Computed density, volume per atom and formation energy of crystals that contain palladium

Here we have 9 crystals that contain palladium. Their density, volume per atom and formation energy were computed with PBEsol, using VASP. The mean atomic mass simply comes from the formula and is not an output of the calculations.

| crystal | structure | density (g/cm³) | mean atomic mass (u) | volume per atom (Å³) | formation energy (eV/atom) |
|---|---|---|---|---|---|
| AgAu4PdSn6 | P3m1 | 10.8 | 143 | 21.961 | -0.24 |
| FePdPt2 | Pmmm | 16.2 | 138 | 14.141 | -0.15 |
| Mn2NiPdSb2 | R3m | 8.1 | 86 | 17.749 | -0.18 |
| Co3Pd2 | C2/m | 10.6 | 78 | 12.235 | 0.07 |
| ScPd | CsCl type | 7.2 | 76 | 17.431 | -0.89 |
| PdSeS | Pca2_1 | 6.1 | 72 | 19.801 | -0.30 |
| Co2Pd2Si3Ge | Pm | 7.7 | 61 | 13.211 | -0.58 |
| MnFe2PdB2 | Cmm2 | 8.6 | 49 | 9.492 | -0.22 |
| LiAl2Pd | Heusler | 5.0 | 42 | 13.825 | -0.65 |

Of all entries, Co3Pd2 has the highest formation energy, at 0.07 eV/atom, and ScPd the lowest, at -0.89 eV/atom. As a rule, crystals with a higher formation energy here also have a higher density, though not every pair follows it. The tendency does not hold for Mn2NiPdSb2 and AgAu4PdSn6. The formation energy is -0.18 eV/atom for Mn2NiPdSb2 and -0.24 eV/atom for AgAu4PdSn6, while the density is 8.1 g/cm³ and 10.8 g/cm³ respectively, so the density of Mn2NiPdSb2 is lower.